**Crystals of space group Pm-3m: formation energy, mean nearest-neighbour distance and density of states near the Fermi level**

Below, 7 crystals of space group Pm-3m with their formation energy, mean nearest-neighbour distance and density of states near the Fermi level, each value calculated at the r2SCAN level in VASP.

```
crystal	formation energy (eV/atom)	mean nearest-neighbour distance (Å)	DOS within 0.2 eV of the Fermi level (states/eV per atom)
Cd3PbS4	-0.64	2.7994	0.1
Zn3SnO	-0.15	2.3171	0.3
Cd4Te3S	-0.40	2.9759	0.4
CdNi3N	-0.12	2.0701	0.6
AlFe3C	-0.01	2.0538	0.8
Ba3ZnO	-1.15	2.9538	0.9
RhRu3N	0.28	2.1511	1.0
```

- Sorting by mean nearest-neighbour distance roughly reverses the order by formation energy, with a larger mean nearest-neighbour distance usually meaning a lower formation energy.
- The tendency breaks for Cd4Te3S and Cd3PbS4. Although the mean nearest-neighbour distance of Cd4Te3S (2.9759 Å) is larger than that of Cd3PbS4 (2.7994 Å), the formation energy of Cd4Te3S (-0.40 eV/atom) is higher than that of Cd3PbS4 (-0.64 eV/atom).
- The highest formation energy in the table belongs to RhRu3N (0.28 eV/atom), the lowest to Ba3ZnO (-1.15 eV/atom).